### Computed density and volume per atom across crystals of space group I4/mmm

For 18 crystals of space group I4/mmm, the density and volume per atom were calculated with LDA, using GPAW, and the results are collected in the table. The mean atomic mass is given for reference and is obtained from the formula alone.

\begin{tabular}{lrrr}
\hline
crystal & density (g/cm³) & mean atomic mass (u) & volume per atom (Å³) \\
\hline
Ti2N2O & 3.397 & 27.9 & 13.7 \\
Ca2ZnN2 & 3.817 & 34.7 & 15.1 \\
Ca2ZrO4 & 4.074 & 33.6 & 13.7 \\
Al3Cu & 4.172 & 36.1 & 14.4 \\
NbAl3 & 4.714 & 43.5 & 15.3 \\
SrFe2P2 & 5.624 & 52.3 & 15.4 \\
BaFe2P2 & 6.107 & 62.2 & 16.9 \\
ZrFe2Si2 & 6.555 & 51.8 & 13.1 \\
ZrCo2Si2 & 6.834 & 53.1 & 12.9 \\
SrFe2As2 & 6.860 & 69.8 & 16.9 \\
BaCu2Se2 & 6.987 & 84.5 & 20.1 \\
Ba2HfO4 & 7.638 & 73.9 & 16.1 \\
Hf2N2O & 7.944 & 80.2 & 16.8 \\
Ag2Se & 8.172 & 98.2 & 20.0 \\
NbGa3 & 8.310 & 75.5 & 15.1 \\
Nb4N3 & 8.645 & 59.1 & 11.4 \\
LuPd2Si2 & 9.299 & 88.8 & 15.9 \\
YOs2Si2 & 10.856 & 105.1 & 16.1 \\
\hline
\end{tabular}

The largest volume per atom in this set belongs to BaCu2Se2 (20.1 Å³) and the smallest to Nb4N3 (11.4 Å³). Crystals with a larger volume per atom tend to have a higher mean atomic mass as well. The volume per atom of Ca2ZnN2 is larger than that of Nb4N3, 15.1 Å³ compared with 11.4 Å³, and still its mean atomic mass is lower: 34.7 u for Ca2ZnN2, 59.1 u for Nb4N3.